The table lists the minimum optical phonon frequency, minimum direct gap and formation energy of 11 crystals of four elements, all calculated with r2SCAN in the unnamed plane-wave code.

```
crystal             min. optical phonon at Γ (cm⁻¹)  minimum direct gap (eV)  formation energy (eV/atom)
KLaTi2O6 (Fm-3m)                               -143                    2.188                       -3.30
LaYAl2O6 (R32)                                  -83                    5.091                       -3.60
CdAg2GeSe4 (I-42m)                               26                    0.291                       -0.37
Zn3HgSeS3 (P3m1)                                 28                    1.258                       -0.74
CaCdGeP2 (P6_3mc)                                36                    0.191                       -0.52
Mg2ZnCdS4 (P3m1)                                 41                    2.536                       -1.27
AlCuSeS (R3m)                                    60                    0.523                       -0.79
AlGaBAs3 (P3m1)                                  65                    0.532                       -0.20
Ba2LuSbO6 (Fm-3m)                                71                    4.400                       -2.96
Mg2GaIn3O8 (R-3m)                                89                    2.671                       -2.17
Be2GaCuS4 (I-42m)                               126                    2.800                       -0.96
```

- Crystals with a larger minimum direct gap tend to have a lower formation energy.
- Be2GaCuS4 and KLaTi2O6 run against this trend: Be2GaCuS4 has the larger minimum direct gap (2.800 eV against 2.188 eV), yet its formation energy is higher, -0.96 eV/atom against -3.30 eV/atom.
- LaYAl2O6 has the lowest formation energy of the set and AlGaBAs3 the highest, with -3.60 eV/atom and -0.20 eV/atom.

We report imaginary phonon frequencies with a minus sign. A negative entry thus signals that the structure, as given, is not stable. Some of these crystals exist only on paper, and calculations of this kind do not show whether all of them can be made.